Table of distance to the site's neighbours, change in volume per atom and density of states near the Fermi level for point defects in crystals that contain titanium

This table gives the distance to the site's neighbours, change in volume per atom and density of states near the Fermi level of 12 point defects in crystals that contain titanium, as obtained from r2SCAN calculations carried out in GPAW.

| crystal | crystal structure | defect | mean distance to neighbours (Å) | change in volume (%) | DOS within 0.4 eV of the Fermi level (states/eV per atom) |
|---|---|---|---|---|---|
| Ti2NbCN2 | Imm2 | 25% P | 2.4234 | 10.528 | 0.33 |
| Ti5NbRu6 | I4/mmm | 20% Hf | 2.7391 | 2.715 | 0.47 |
| TiInNi2 | Heusler | 25% Hf | 2.7008 | 2.170 | 0.71 |
| Ti | P6/mmm | 5.56% Sc | 2.9134 | 1.637 | 1.02 |
| Ti2NbVSi8 | Pmm2 | 12.5% Ge | 2.6372 | 1.612 | 0.40 |
| TiRu5W4 | P4/mmm | 25% Ta | 2.8191 | 1.310 | 0.85 |
| TiNbC2 | R-3m | 12.5% B | 2.2306 | 1.183 | 0.29 |
| TiTaSi2 | R-3m | 14.3% Zr | 2.6501 | 1.044 | 0.50 |
| TiSi2 | Fddd | 25% Nb | 2.6984 | 0.993 | 0.27 |
| Ti3Au | Pm-3n | 25% Ag | 2.8592 | 0.330 | 1.05 |
| TiH | rock salt | W-doped, cell of 32 atoms | 2.0025 | -0.157 | 0.71 |
| Ti3Sb | Pm-3n | 25% Ga | 2.8042 | -1.431 | 1.37 |

Looking down the table, one sees that the density of states near the Fermi level mostly follows the distance to the site's neighbours: crystals with a larger distance to the site's neighbours usually have a higher density of states near the Fermi level. A comparison of TiSi2 with 25% Nb with W-doped TiH runs against this tendency: TiSi2 with 25% Nb has a larger distance to the site's neighbours (2.6984 Å against 2.0025 Å), and yet its density of states near the Fermi level, 0.27 states/eV per atom, is lower than the 0.71 states/eV per atom of W-doped TiH. The distance to the site's neighbours is largest for Ti with 5.56% Sc (2.9134 Å) and smallest for W-doped TiH (2.0025 Å).